On the density and volume per atom of crystals of space group I4/mmm

For 16 crystals of space group I4/mmm, the density and volume per atom were calculated with PBE in VASP, and the results are collected in the following table. The mean atomic mass given in the table is not a result of the calculations but follows directly from the formula.

\begin{tabular}{lrrr}
\hline
crystal & mean atomic mass (u) & density (g/cm³) & volume per atom (Å³) \\
\hline
Cd2HgTe3 & 135 & 7.75 & 28.86 \\
Ni3F & 49 & 7.27 & 11.14 \\
LaLu2N3 & 88 & 6.86 & 21.41 \\
TbHgB4 & 67 & 6.73 & 16.56 \\
Zn3O & 53 & 6.45 & 13.66 \\
HgSi4 & 63 & 5.64 & 18.44 \\
ZrSi2O6 & 27 & 4.90 & 9.16 \\
TmI4 & 135 & 4.88 & 46.08 \\
La3LuO2 & 104 & 4.87 & 35.48 \\
Be4Se3 & 39 & 3.81 & 16.98 \\
ScSi2 & 34 & 3.08 & 18.19 \\
Sc & 45 & 2.99 & 25.00 \\
Si2N & 23 & 2.89 & 13.42 \\
Li2Y & 34 & 2.54 & 22.38 \\
Be5H & 8 & 1.31 & 9.75 \\
BeH4 & 3 & 0.88 & 4.90 \\
\hline
\end{tabular}

In general, a larger volume per atom is accompanied by a higher mean atomic mass, although the relation is not strict. An exception is provided by Li2Y and TbHgB4. The volume per atom is larger for Li2Y, at 22.38 Å³ compared with 16.56 Å³, yet the mean atomic mass of Li2Y is lower, at 34 u compared with 67 u. Of the crystals listed, 3 contain beryllium. Their mean volume per atom is 10.54 Å³, against 21.52 Å³ for the others.

With PBE, the calculated volumes usually exceed the measured values slightly, which makes the densities slightly too low.